### Computed formation energy, lattice parameter a and band gap of crystals of space group R32 that contain oxygen

Here we have 10 crystals of space group R32 that contain oxygen. Their formation energy, lattice parameter a and band gap were computed with LDA, using GPAW 26.7.0.

\begin{tabular}{lrrr}
\hline
crystal & formation energy (eV/atom) & a (Å) & band gap (eV) \\
\hline
LaYAl2O6 & -3.6916 & 5.27 & 4.5 \\
LaLuAl2O6 & -3.6367 & 5.26 & 4.8 \\
ScAlO3 & -3.5899 & 5.02 & 4.4 \\
LaAl2InO6 & -3.0876 & 5.23 & 2.0 \\
ScGaO3 & -3.0126 & 5.11 & 4.0 \\
YGaO3 & -2.9462 & 5.35 & 3.3 \\
YInO3 & -2.8705 & 5.55 & 2.8 \\
AlGaO3 & -2.7816 & 4.88 & 4.1 \\
AlInO3 & -2.5623 & 5.14 & 2.7 \\
BaCO3 & -2.4688 & 5.30 & 4.1 \\
\hline
\end{tabular}

For these crystals, the band gap does not follow the lattice parameter a in any consistent way. If we split the table, the 3 crystals that contain yttrium average 5.39 Å in lattice parameter a, the remaining ones 5.13 Å. Of all entries, YInO3 has the largest lattice parameter a, at 5.55 Å, and AlGaO3 the smallest, at 4.88 Å. Whether all of these crystals can be made is not something these calculations show. A few of them exist only on paper.